The elastic constant C44, bulk modulus, Poisson's ratio and Young's modulus listed here for 15 crystals with the Heusler structure that contain ruthenium are calculated values. We obtained them with PET-OMat-S in UPET.

```
crystal  C44 (GPa)  bulk modulus (GPa)  Poisson's ratio  Young's modulus (GPa)
LiCd2Ru      56.88               86.47             0.34                  82.72
Ti2AlRu      58.13              144.88             0.40                  83.18
LiIn2Ru      62.88               90.16             0.32                  97.35
LiGa2Ru      79.89              110.09             0.34                 104.90
FeRu2Pb      77.57              189.19             0.35                 172.41
AlRu2Mo      99.29              237.29             0.36                 197.94
Al2NiRu     112.99              179.11             0.30                 217.91
NbRuMo2      87.69              222.51             0.34                 218.68
FeRu2Sn     101.97              199.04             0.32                 220.61
TaFeRu2     105.04              226.39             0.33                 233.21
AlGaRu2     114.65              197.69             0.30                 237.89
VFeRu2      111.92              207.06             0.30                 250.63
ScTaRu2      83.77              196.46             0.27                 265.80
NbAlRu2     110.23              224.40             0.28                 291.16
TaAlRu2     118.64              232.61             0.28                 310.42
```

Ti2AlRu has the highest Poisson's ratio in the table, at 0.40. The lowest Poisson's ratio belongs to ScTaRu2, at 0.27. As a rule, the Young's modulus is lower where the Poisson's ratio is higher. This is a tendency, not a strict law.

NbRuMo2 and LiIn2Ru are an example where the tendency fails: the Poisson's ratio of NbRuMo2 is higher (0.34 against 0.32), and still its Young's modulus, 218.68 GPa, is higher than the 97.35 GPa found for LiIn2Ru. Averaging the Poisson's ratio over the 3 crystals that contain tantalum gives 0.29. The same average over the other crystals gives 0.33.